# Band gap, formation energy and volume per atom for crystals of space group C2/m: calculated values

For 11 crystals of space group C2/m, we calculated band gap, formation energy and volume per atom with PBE+D3(BJ) as implemented in the unnamed code, and the results are collected below. Unlike the other columns, the mean atomic mass needs no calculation, since the formula fixes it.

```json
[
  {"crystal": "MgCdH4O4", "band gap (eV)": 2.5, "formation energy (eV/atom)": -1.414, "volume per atom (Å³)": 9.00, "mean atomic mass (u)": 20},
  {"crystal": "ReMoS4", "band gap (eV)": 0.0, "formation energy (eV/atom)": -0.724, "volume per atom (Å³)": 17.03, "mean atomic mass (u)": 68},
  {"crystal": "TiSeS", "band gap (eV)": 0.0, "formation energy (eV/atom)": -1.275, "volume per atom (Å³)": 19.39, "mean atomic mass (u)": 53},
  {"crystal": "TaMoSe4", "band gap (eV)": 0.0, "formation energy (eV/atom)": -0.736, "volume per atom (Å³)": 20.40, "mean atomic mass (u)": 99},
  {"crystal": "As2Se2S", "band gap (eV)": 0.6, "formation energy (eV/atom)": -0.143, "volume per atom (Å³)": 22.06, "mean atomic mass (u)": 68},
  {"crystal": "NbS2Br2", "band gap (eV)": 1.3, "formation energy (eV/atom)": -1.041, "volume per atom (Å³)": 23.88, "mean atomic mass (u)": 63},
  {"crystal": "HfPt3Te8", "band gap (eV)": 0.0, "formation energy (eV/atom)": -0.385, "volume per atom (Å³)": 25.88, "mean atomic mass (u)": 149},
  {"crystal": "ZrTeSe", "band gap (eV)": 0.0, "formation energy (eV/atom)": -1.111, "volume per atom (Å³)": 26.61, "mean atomic mass (u)": 99},
  {"crystal": "Sb7Br3", "band gap (eV)": 0.0, "formation energy (eV/atom)": -0.060, "volume per atom (Å³)": 30.04, "mean atomic mass (u)": 109},
  {"crystal": "Bi3SbTe6", "band gap (eV)": 0.2, "formation energy (eV/atom)": -0.205, "volume per atom (Å³)": 33.09, "mean atomic mass (u)": 151},
  {"crystal": "MgCdI4", "band gap (eV)": 2.2, "formation energy (eV/atom)": -1.121, "volume per atom (Å³)": 34.57, "mean atomic mass (u)": 107}
]
```

For the volume per atom, the extremes are MgCdI4 (34.57 Å³) and MgCdH4O4 (9.00 Å³). As a rule, crystals with a higher mean atomic mass here also have a larger volume per atom, though not every pair follows it.

The tendency does not hold for TaMoSe4 compared with NbS2Br2. Although the mean atomic mass of TaMoSe4 is higher, at 99 u against 63 u, its volume per atom of 20.40 Å³ is smaller than the 23.88 Å³ of NbS2Br2. Among the crystals that contain tellurium, 3 in number, the mean volume per atom is 28.53 Å³. For the other crystals it is 22.05 Å³.

Measured band gaps are usually larger than those from PBE+D3(BJ).